This table gives the outward shift of the neighbours, gap between filled and empty levels and maximum shift of a host atom of 14 point defects in crystals that contain titanium. The figures were calculated, using PBE within Quantum ESPRESSO.

\begin{tabular}{lrrrrr}
\hline
crystal & crystal structure & defect & mean outward shift of neighbours (Å) & gap between filled and empty levels (eV) & max. shift of a host atom (Å) \\
\hline
BaTiO3 & P4mm & Ba vacancy, −2.4\% biaxial strain in the (001) plane, cell of 29 atoms & 0.06 & 0.0 & 0.110 \\
Ti3TlN & Pm-3m & Tl vacancy, cell of 34 atoms & -0.01 & 0.0 & 0.028 \\
ZrTi2Pb3O9 & Pmm2 & Zr-on-Pb antisite (site 2 of 2), cell of 30 atoms & -0.14 & 0.0 & 0.681 \\
TiSiO4 & Cmmm & Si vacancy, cell of 23 atoms & 0.24 & 0.0 & 0.473 \\
Hf2TiVO8 & P2/m & O vacancy (next to 1 Hf and 2 V), cell of 23 atoms & 0.26 & 0.0 & 0.318 \\
TiSiC2 & P6\_3mc & Ti vacancy, cell of 31 atoms & 0.09 & 0.0 & 0.182 \\
BaSrTi2O6 & I4mm & O vacancy (6-fold site), cell of 39 atoms & 0.35 & 0.0 & 0.350 \\
ZrHfTiSe6 & – & Hf vacancy, sheet, cell of 35 atoms & 0.00 & 0.0 & 0.104 \\
ZrHfTi2Se8 & Pm & Ti vacancy (site 1 of 2), cell of 23 atoms & -0.12 & 0.1 & 1.335 \\
TiSi3O8 & C2/m & O vacancy (site 2 of 3), cell of 35 atoms & -0.02 & 0.7 & 0.070 \\
Hf2TiGeO8 & Cm & O vacancy (site 3 of 8), cell of 35 atoms & 0.07 & 1.9 & 2.272 \\
HfTiO4 & P-42\_1m & Hf-on-Ti antisite, cell of 24 atoms & 0.08 & 2.5 & 0.120 \\
ZrTiPb2O6 & Imm2 & Ti-on-Zr antisite, cell of 40 atoms & -0.09 & 2.5 & 0.139 \\
BaTiSi3O9 & P-6c2 & O vacancy (2-fold site), cell of 27 atoms & -0.19 & 2.6 & 0.224 \\
\hline
\end{tabular}

For the maximum shift of a host atom, the extremes are the O vacancy in Hf2TiGeO8 (2.272 Å) and the Tl vacancy in Ti3TlN (0.028 Å), the former being the largest and the latter the smallest. Sorting the crystals by outward shift of the neighbours does not bring any clear order to the maximum shift of a host atom. Averaged over the 5 crystals that contain hafnium, the maximum shift of a host atom is 0.830 Å. For the remaining crystals it is 0.251 Å.